In this exercise we work with 9 films with (110) faces, whose ionisation energy, minimum direct gap, surface energy and mean nearest-neighbour distance were computed at the HSE06 level in VASP 6.6.1.

```
crystal        crystal structure    film  ionisation energy (eV)  minimum direct gap (eV)  surface energy (J/m²)  mean nearest-neighbour distance (Å)
Pb3TeSe2(110)               P2/m   7.6 Å                     5.2                     1.35                  0.308                                 2.87
AlInP2(110)                I-42d   6.0 Å                     6.0                     1.41                  0.879                                 2.38
SiN2(110)                   Pa-3   6.3 Å                     6.3                     1.97                  4.710                                 1.58
Mg3BN3(110)               P4/mmm   8.7 Å                     4.4                     2.01                  0.758                                 1.74
SnS2(110)                  I-42d   8.1 Å                     7.3                     2.79                  0.559                                 2.33
TaNO(110)                 P2_1/c   3.5 Å                     6.4                     2.94                  1.393                                 1.91
TlCl(110)              rock salt  11.2 Å                     5.9                     3.01                  0.159                                 3.12
CdZnS2(110)                I-42d   7.9 Å                     6.7                     3.05                  0.420                                 2.34
MgZnSe2(110)               I-42d   6.2 Å                     6.5                     3.33                  0.448                                 2.44
```

Reading down the column, TlCl(110) has the largest mean nearest-neighbour distance, 3.12 Å, and SiN2(110) the smallest, 1.58 Å. Surface energy and mean nearest-neighbour distance tend to move in opposite directions here, a higher surface energy mostly coming with a smaller mean nearest-neighbour distance. Against the tendency, AlInP2(110) combines a higher surface energy than SnS2(110) (0.879 J/m² against 0.559 J/m²) with a mean nearest-neighbour distance that is larger (2.38 Å against 2.33 Å).